# Minimum direct gap, energy above the bulk, effective hole mass and mean nearest-neighbour distance of single layers

Here we compare minimum direct gap, energy above the bulk, effective hole mass and mean nearest-neighbour distance for 7 single layers. The values come from calculations with PBE+D3(BJ), run in the unnamed code.

| crystal | minimum direct gap (eV) | energy above the bulk (J/m²) | hole mass (mₑ) | mean nearest-neighbour distance (Å) |
|---|---|---|---|---|
| GaInSe3 | 0.5 | 0.373 | 0.478 | 2.50 |
| In2TeSe | 1.2 | 0.316 | 0.225 | 2.75 |
| GaInTe2 | 1.3 | 0.304 | 0.247 | 2.70 |
| WMoSe3S | 1.5 | 0.565 | 0.548 | 2.47 |
| PtSnS4 | 1.8 | 0.421 | 0.476 | 2.43 |
| Hg3AsSe3SI | 1.8 | 0.395 | 0.517 | 2.52 |
| GaTeCl | 2.4 | 0.259 | 0.324 | 2.35 |

Look at energy above the bulk and effective hole mass side by side. A higher energy above the bulk usually comes with a larger effective hole mass. Not every crystal fits. In2TeSe has a higher energy above the bulk than GaTeCl (0.316 J/m² against 0.259 J/m²), but a smaller effective hole mass (0.225 mₑ against 0.324 mₑ). Group the crystals by whether they contain tellurium. There are 3 that do, with a mean effective hole mass of 0.265 mₑ. The others have a mean of 0.505 mₑ.